Crystals of space group C2/m: effective hole mass, band gap and volume per atom

Using VASP 6.6.1 with PBE, we computed the effective hole mass, band gap and volume per atom of 9 crystals of space group C2/m. The table gives the values. The mean atomic mass in the table was taken from the formula, not calculated.

```
crystal     hole mass (mₑ)  mean atomic mass (u)  band gap (eV)  volume per atom (Å³)
NaScSn2O6             2.61                  40.1            1.9                 14.83
HfSi3O8               1.58                  32.6            3.4                  9.12
Mg3ZnCd2O6            1.48                  38.3            1.3                 11.11
Mg5SnO6               1.47                  28.0            1.0                 10.88
YScBN3                1.22                  31.1            0.4                 11.05
LuAlS3                0.55                  59.6            1.8                 21.08
NaAg4I5               0.54                 108.9            1.3                 30.15
TlAu7O4               0.43                 137.3            0.7                 19.73
ScBiN2                0.41                  70.5            0.4                 14.37
```

As a tendency, a larger band gap went with a larger effective hole mass in this table. An exception to this was found in LuAlS3 compared with Mg5SnO6: 1.8 eV against 1.0 eV for the band gap, which is larger for LuAlS3, but 0.55 mₑ against 1.47 mₑ for the effective hole mass, which is smaller for LuAlS3. Likewise, NaAg4I5 had a larger band gap than YScBN3, 1.3 eV as opposed to 0.4 eV, while the effective hole mass of NaAg4I5 was smaller than that of YScBN3, 0.54 mₑ as opposed to 1.22 mₑ.